### Effective electron mass, effective hole mass and band gap for crystals that contain arsenic

For 6 crystals that contain arsenic, the effective electron mass, effective hole mass and band gap were calculated with HSE06 in the unnamed code. The values are given below. Prior to these calculations, all structures had been relaxed with r2SCAN. Values of mean atomic mass follow directly from the chemical formula.

\begin{tabular}{lrrrrr}
\hline
crystal & structure & electron mass (mₑ) & mean atomic mass (u) & hole mass (mₑ) & band gap (eV) \\
\hline
Al6SbAs3P2 & P3m1 & 0.4 & 47.53 & 0.3 & 1.13 \\
Al4CdAs4Te & R3m & 0.3 & 64.76 & 0.4 & 1.43 \\
Al4CdAs4Se & R3m & 0.3 & 59.90 & 0.3 & 2.25 \\
Al6As5N & P31m & 0.2 & 45.88 & 0.3 & 1.56 \\
Al5Sb4As & R3m & 0.1 & 69.69 & 0.2 & 1.07 \\
GaIn4As2P3 & Imm2 & 0.1 & 77.18 & 0.1 & 0.96 \\
\hline
\end{tabular}

The band gap of Al4CdAs4Se, 2.25 eV, is the largest band gap in the table. At the other end stands GaIn4As2P3 with 0.96 eV. A larger band gap tends to go with a lower mean atomic mass, though not in every case. Against the tendency, the mean atomic mass of Al4CdAs4Te is higher than that of Al6SbAs3P2 (64.76 u against 47.53 u), although Al4CdAs4Te has the larger band gap (1.43 eV against 1.13 eV). Calculations like these leave open whether all of the crystals can be made, and some of them exist only on paper.